## Results for point defects in crystals that contain aluminium: distance to the site's neighbours and change in volume per atom

The table lists the distance to the site's neighbours and change in volume per atom of 6 point defects in crystals that contain aluminium, calculated with revPBE in GPAW.

| crystal | crystal structure | defect | mean distance to neighbours (Å) | change in volume (%) |
|---|---|---|---|---|
| TiAl | P4/mmm | 25% B | 2.77 | −8.625 |
| ScAl3N4 | Pm-3m | 25% O | 2.15 | 4.709 |
| Al4CoCu2Ir | P4mm | 25% Ge | 2.79 | 4.422 |
| Ti4AlN3 | P6_3/mmc | 16.7% As | 2.72 | 7.940 |
| Al3Ga2As3P2 | Cm | 25% S | 2.50 | 1.062 |
| AlBN2 | P3m1 | 25% C, −1% biaxial strain in the (0001) plane | 1.82 | 2.866 |

Al4CoCu2Ir with 25% Ge shows the largest distance to the site's neighbours in the table (2.79 Å). The smallest distance to the site's neighbours belongs to AlBN2 with 25% C (1.82 Å). The data give no clear connection between distance to the site's neighbours and change in volume per atom. Averaged over the 3 crystals that contain nitrogen, the distance to the site's neighbours is 2.23 Å. For the rest of the table the mean is 2.69 Å.